Calculations with PBEsol in GPAW 26.7.0 gave the work function and mean nearest-neighbour distance shown here. The set covers 19 single layers.

```
crystal	work function (eV)	mean nearest-neighbour distance (Å)
Ge2TeN2	5.284	2.1154
ZrHfTe2Se2	4.879	2.7217
ZrSiTe	4.775	2.7592
FeNi2Cl6	5.466	2.3703
GeSnTe4	4.994	2.8234
MgGe12	4.543	2.4244
Sr2CoI2O2	4.712	2.5336
LaI2	3.870	3.3226
CdC12	4.316	1.6114
La2C2IBr	4.716	2.3142
LiC12	3.414	1.5010
Si	4.646	2.2454
NiBi2Te4	4.347	2.8573
YCBr	4.570	2.1658
WSnTe4	4.765	2.7615
ReW2MoO8	4.904	2.0224
GeSn2Te6	5.010	2.8588
NaF2	6.362	2.0878
HfMoS4	6.192	2.4366
```

Of all entries, NaF2 shows the largest work function, 6.362 eV. At the other end is LiC12, with 3.414 eV. The work function gives no useful guide to the mean nearest-neighbour distance for these crystals. GeSnTe4 and ReW2MoO8 nearly match in work function (4.994 eV, 4.904 eV). In mean nearest-neighbour distance they are well apart (2.8234 Å, 2.0224 Å).